Sheets that contain sulfur: minimum direct gap, electron affinity and ionisation energy

The minimum direct gap, electron affinity and ionisation energy tabulated here were calculated for 7 sheets that contain sulfur. The calculations used rSCAN and were run in VASP 6.6.1. Prior to these calculations, all structures had been relaxed using PBEsol.

```
crystal	minimum direct gap (eV)	electron affinity (eV)	ionisation energy (eV)
HfSnS4	1.4	6.260	6.9
Zr3Se2S4	1.2	5.284	6.3
Hf3Se2S4	1.3	5.086	6.2
PtSnS4	2.0	4.943	6.4
WMoS4	1.9	4.121	6.1
As2S3	2.5	3.804	6.1
GaS	3.1	3.571	6.6
```

Crystals with a larger minimum direct gap tend, on the whole, to have a smaller electron affinity. HfSnS4 and Zr3Se2S4 illustrate an exception: the minimum direct gap of HfSnS4 (1.4 eV) is larger than that of Zr3Se2S4 (1.2 eV), but the electron affinity of HfSnS4 (6.260 eV) is larger than that of Zr3Se2S4 (5.284 eV). Of the crystals listed, GaS has the largest minimum direct gap, at 3.1 eV, and Zr3Se2S4 the smallest minimum direct gap, at 1.2 eV.